Computed elastic constant C11, bulk modulus, Young's modulus and mean nearest-neighbour distance for crystals of space group P3m1

The table below lists the elastic constant C11, bulk modulus, Young's modulus and mean nearest-neighbour distance of 20 crystals of space group P3m1. I calculated all values with WC in SIESTA 5.4.2.

| crystal | C11 (GPa) | bulk modulus (GPa) | Young's modulus (GPa) | mean nearest-neighbour distance (Å) |
|---|---|---|---|---|
| CuAuI2 | 49 | 40.4 | 24 | 2.652 |
| CsHfTlF6 | 46 | 32.5 | 27 | 2.199 |
| CsKHfF6 | 47 | 27.8 | 28 | 2.192 |
| MgHgTe2 | 55 | 38.1 | 30 | 2.822 |
| Mg2HgTe2Se | 65 | 41.5 | 33 | 2.726 |
| MgHgSe2 | 67 | 48.4 | 33 | 2.624 |
| CdHgSeS | 77 | 58.6 | 35 | 2.574 |
| AlGaBi2 | 75 | 43.0 | 55 | 2.760 |
| Zn2TeS | 94 | 62.7 | 61 | 2.395 |
| Zn3CdSeS3 | 102 | 67.8 | 62 | 2.382 |
| Zn2TeSe | 96 | 63.5 | 62 | 2.491 |
| GeSn | 85 | 51.3 | 66 | 2.647 |
| Zn3CdS4 | 117 | 82.8 | 71 | 2.338 |
| GaAlSb2 | 96 | 52.8 | 74 | 2.669 |
| In2AsP | 104 | 61.6 | 74 | 2.584 |
| Al2SbAs | 107 | 60.2 | 82 | 2.533 |
| Ga2SbAs | 105 | 57.6 | 82 | 2.526 |
| CuAsS2 | 144 | 91.1 | 88 | 2.320 |
| Ga2AsP | 142 | 75.8 | 116 | 2.398 |
| B2SbAs | 254 | 111.4 | 229 | 2.140 |

Among these crystals, the bulk modulus of B2SbAs is highest, at 111.4 GPa, while that of CsKHfF6 is lowest, at 27.8 GPa. Crystals with a higher elastic constant C11 mostly have a higher bulk modulus as well. The tendency does not hold for Ga2SbAs and Zn2TeS: although the elastic constant C11 of Ga2SbAs (105 GPa) is higher than that of Zn2TeS (94 GPa), the bulk modulus of Ga2SbAs (57.6 GPa) is lower than that of Zn2TeS (62.7 GPa). In the series B2SbAs 111.4 GPa, Al2SbAs 60.2 GPa, Ga2SbAs 57.6 GPa, one element moves down its group and the bulk modulus decreases every time.

These results say nothing about whether each crystal can be made. A few exist only on paper.